This table covers 9 crystals that contain aluminium. For each one it gives the shear modulus, Debye temperature and density. We calculated these with SevenNet-l3i5+D3(BJ), using SevenNet.

```
crystal     structure  shear modulus (GPa)  elastic Debye temperature (K)  density (g/cm³)
AlInSe3            Cm                   20                            225             5.23
La5AlO9            R3                   19                            236             6.11
AlGa4As4P          Cm                   31                            300             4.75
AlInCu2O4       P-3m1                   49                            424             5.83
RbHf2AlSO5       Pmmm                   69                            447             5.94
ScTaNbAlO8         Cm                   55                            471             5.06
LuScAl2O6       P-3m1                   94                            611             5.69
Ca2TaAlO6      P4/mmm                  102                            630             5.47
Al5GaN6          P31m                  112                            822             3.78
```

In most cases, a higher shear modulus goes with a higher Debye temperature. There may be exceptions. The trend does not hold for AlInSe3 and La5AlO9. AlInSe3 has a shear modulus of 20 GPa and La5AlO9 one of 19 GPa. Still, the Debye temperature of AlInSe3 is lower: 225 K against 236 K. The highest Debye temperature belongs to Al5GaN6, with 822 K. The lowest Debye temperature belongs to AlInSe3, with 225 K.